The volume per atom, longitudinal speed of sound and elastic constant C11 given here for 14 crystals of space group P3m1 came from PET-OMat-S+D3(BJ) calculations run in UPET. Mean atomic masses were taken from the formulas, not from the calculations.

| crystal | volume per atom (Å³) | longitudinal speed of sound (km/s) | C11 (GPa) | mean atomic mass (u) |
|---|---|---|---|---|
| InAlN2 | 13.0 | 7.0 | 262 | 42.45 |
| Al2AsP | 21.5 | 6.6 | 142 | 39.96 |
| ZnCdO2 | 14.3 | 4.8 | 138 | 52.45 |
| Al2GaIn3P6 | 22.8 | 5.6 | 129 | 54.50 |
| AlGa2In3P6 | 22.8 | 5.4 | 122 | 58.06 |
| Al2GaSbAs2 | 24.9 | 5.0 | 112 | 65.88 |
| Al2SbAs | 25.9 | 5.1 | 106 | 62.66 |
| GaIn5As5P | 27.1 | 4.2 | 98 | 87.45 |
| Cd2HgS3 | 25.4 | 3.7 | 86 | 86.93 |
| InAlSb2 | 32.0 | 3.8 | 77 | 96.33 |
| Hg2SeS | 27.7 | 3.0 | 72 | 128.05 |
| ZnCd2Te2Se | 30.4 | 3.4 | 69 | 104.06 |
| Hg3Te2Se | 33.3 | 2.7 | 62 | 155.99 |
| Cd2HgTe3 | 34.9 | 2.9 | 58 | 134.70 |

Where the longitudinal speed of sound was higher, the elastic constant C11 was mostly higher too. An example that did not follow was AlGa2In3P6 against ZnCdO2. The longitudinal speed of sound was 5.4 km/s for AlGa2In3P6 and 4.8 km/s for ZnCdO2, yet the elastic constant C11 of AlGa2In3P6 (122 GPa) was lower than that of ZnCdO2 (138 GPa). The mean longitudinal speed of sound was 3.1 km/s for the 4 crystals that contain mercury and 5.1 km/s for the rest.

Some of the crystals listed here exist only on paper. The calculations did not establish whether each of them can be made.